The table lists the outward shift of the neighbours, defect formation energy and maximum shift of a host atom of 10 oxygen vacancies in crystals that contain oxygen. All values were calculated with MACE-MPA-0 in MACE 0.3.16.

| crystal | crystal structure | defect | mean outward shift of neighbours (Å) | defect formation energy (eV) | max. shift of a host atom (Å) |
|---|---|---|---|---|---|
| AlIn3O6 | R3 | O vacancy (site 1 of 2), cell of 39 atoms | −0.069 | 4.237 | 0.466 |
| ZrTiPb2O6 | P4mm | O vacancy (next to 1 Zr), cell of 29 atoms | 0.455 | 4.942 | 0.456 |
| In5CuO8 | F-43m | O vacancy (next to 4 In), cell of 27 atoms | −0.128 | 3.905 | 0.424 |
| Zn4CdO5 | Cm | O vacancy (site 3 of 5), cell of 29 atoms | −0.221 | 3.272 | 0.394 |
| HfTi3O8 | C2/m | O vacancy (site 3 of 3), cell of 35 atoms | 0.247 | 4.043 | 0.314 |
| Ti3NbO8 | P2/m | O vacancy (site 3 of 4), cell of 23 atoms | 0.231 | 5.236 | 0.296 |
| SrTaNO2 | C2/m | O vacancy (site 4 of 4), cell of 39 atoms | −0.001 | 5.847 | 0.229 |
| SrSiO3 | cubic perovskite | O vacancy, cell of 39 atoms | 0.134 | 5.951 | 0.134 |
| ZrHfO4 | Pc | O vacancy (site 3 of 4), cell of 23 atoms | 0.034 | 6.219 | 0.124 |
| ZrNbO4 | P-4m2 | O vacancy (next to 2 Zr), cell of 23 atoms | −0.046 | 5.342 | 0.105 |

There is a trend in the table. Crystals with a higher defect formation energy tend to have a smaller maximum shift of a host atom. The O vacancy in AlIn3O6 and the O vacancy in Zn4CdO5 go against this trend. The defect formation energy of the O vacancy in AlIn3O6 is higher (4.237 eV against 3.272 eV). But its maximum shift of a host atom is larger (0.466 Å against 0.394 Å). The O vacancy in ZrTiPb2O6 and the O vacancy in HfTi3O8 are also an exception. The O vacancy in ZrTiPb2O6 has the higher defect formation energy (4.942 eV against 4.043 eV), but its maximum shift of a host atom is larger (0.456 Å against 0.314 Å). Of all the crystals, the O vacancy in AlIn3O6 has the largest maximum shift of a host atom (0.466 Å). The O vacancy in ZrNbO4 has the smallest maximum shift of a host atom (0.105 Å). The defects carry no charge. Their energies count atoms as exchanged with the pure elements.